# Table: mean nearest-neighbour distance, formation energy and effective electron mass for crystals that contain caesium

Below are 15 crystals that contain caesium with their mean nearest-neighbour distance, formation energy and effective electron mass. The values were calculated with LDA, using the unnamed plane-wave code.

| crystal | mean nearest-neighbour distance (Å) | formation energy (eV/atom) | electron mass (mₑ) |
|---|---|---|---|
| Cs2Pb2I2BrCl3 (Pmmm) | 3.0802 | -1.490 | 0.141 |
| Cs2Pb2I3Cl3 (Pmmm) | 3.0996 | -1.454 | 0.149 |
| CsPbBr2Cl (P4/mmm) | 3.0603 | -1.551 | 0.171 |
| CsPbBrCl2 (P4/mmm) | 3.0182 | -1.600 | 0.173 |
| Cs2MgPbBr6 (Pmm2) | 2.8832 | -1.699 | 0.228 |
| Cs2Pb2IBr2Cl3 (Pmm2) | 2.9963 | -1.534 | 0.250 |
| Cs2ZnPbBr6 (Pmm2) | 2.8130 | -1.500 | 0.259 |
| Cs2CdPbBr6 (Pmm2) | 2.9405 | -1.504 | 0.311 |
| Cs2RbTaSe8 (I-42m) | 2.6225 | -0.728 | 0.625 |
| Cs2RbTaS8 (I-42m) | 2.3950 | -0.975 | 0.711 |
| CsLiTaNbO6 (R3m) | 1.9999 | -2.754 | 0.836 |
| CsRb2TaO8 (I-42m) | 1.8446 | -1.717 | 1.102 |
| Cs2TiI4BrCl (Cm) | 2.8352 | -1.651 | 1.103 |
| Cs2RbTaO8 (I-42m) | 1.8484 | -1.719 | 1.199 |
| Cs2Nb2I3Br3 (Amm2) | 2.8646 | -1.304 | 1.524 |

As a tendency, a larger effective electron mass goes with a smaller mean nearest-neighbour distance. Compare Cs2Nb2I3Br3 with Cs2RbTaS8: effective electron mass 1.524 mₑ against 0.711 mₑ, mean nearest-neighbour distance 2.8646 Å against 2.3950 Å. The effective electron mass of Cs2Nb2I3Br3 is larger, and still its mean nearest-neighbour distance is larger. Averaged over the 8 crystals that contain lead, the effective electron mass is 0.210 mₑ, against 1.014 mₑ for the rest. For CsRb2TaO8 and Cs2TiI4BrCl, the effective electron mass hardly differs (1.102 mₑ, 1.103 mₑ), while the mean nearest-neighbour distance does (1.8446 Å, 2.8352 Å). Down one group, with the rest of the formula fixed, the effective electron mass falls at each step: Cs2RbTaO8 1.199 mₑ, Cs2RbTaS8 0.711 mₑ, Cs2RbTaSe8 0.625 mₑ.